For 6 films that contain tantalum, the following table gives the ionisation energy and minimum direct gap as calculated with AM05 in SIESTA. For the geometry, we relied on structures that had already been relaxed with PBEsol.

| crystal | crystal structure | film | ionisation energy (eV) | minimum direct gap (eV) |
|---|---|---|---|---|
| YTaO4(010) | P2/c | 10.8 Å | 7.37 | 4.18 |
| TaAlO4(010) | Pbcn | 16.9 Å | 6.89 | 3.19 |
| Li2TaNbO6(11-20) | R-3 | 5.2 Å | 6.76 | 3.29 |
| TaNO(001) | P2_1/c | 7.7 Å | 6.67 | 1.83 |
| TaNbO5(010) | Cm | 7.7 Å | 6.20 | 2.72 |
| Ba2TaBiO6(010) | C2/m | 12.1 Å | 4.84 | 2.74 |

Looking down the ionisation energy column, the largest value belongs to YTaO4(010) (7.37 eV) and the smallest to Ba2TaBiO6(010) (4.84 eV). If you sort the crystals by minimum direct gap, the ionisation energy generally climbs along with it, if not at every single step. Not all crystals follow this pattern. The minimum direct gap is larger for Ba2TaBiO6(010) (2.74 eV) than for TaNO(001) (1.83 eV), whereas the ionisation energy of Ba2TaBiO6(010) (4.84 eV) is lower than that of TaNO(001) (6.67 eV).